# Computed minimum direct gaps of crystals that contain tin

The following table collects the calculated minimum direct gaps of 13 crystals that contain tin. The calculations were carried out in Elk at the PBE level. The geometries on which these values rest were obtained by relaxation with LDA. Unlike the other columns, the mean atomic mass is obtained from the formula and not from calculation.

| crystal | mean atomic mass (u) | minimum direct gap (eV) |
|---|---|---|
| TiSnO4 (Cmmm) | 38.43 | 1.85 |
| GeSnO4 (Cmmm) | 42.56 | 1.28 |
| TiSnO3 (cubic perovskite) | 42.91 | 1.00 |
| K2SnCl6 (Fm-3m) | 45.51 | 2.34 |
| ZrSnO4 (Cmmm) | 45.66 | 2.37 |
| SnO2 (fluorite) | 50.24 | 1.82 |
| SnO2 (P4_2/mnm) | 50.24 | 1.23 |
| Hf2SiSnO8 (I-4m2) | 52.65 | 3.73 |
| NaSnP (P6_3mc) | 57.56 | 1.43 |
| HfSnO4 (Cmmm) | 60.20 | 2.59 |
| SnS2 (I-42d) | 60.94 | 1.63 |
| SnC (zinc blende) | 65.36 | 0.91 |
| SiSn (R-3m) | 73.40 | 0.54 |

For the crystals in the table, the mean atomic mass does not follow the minimum direct gap in any evident way.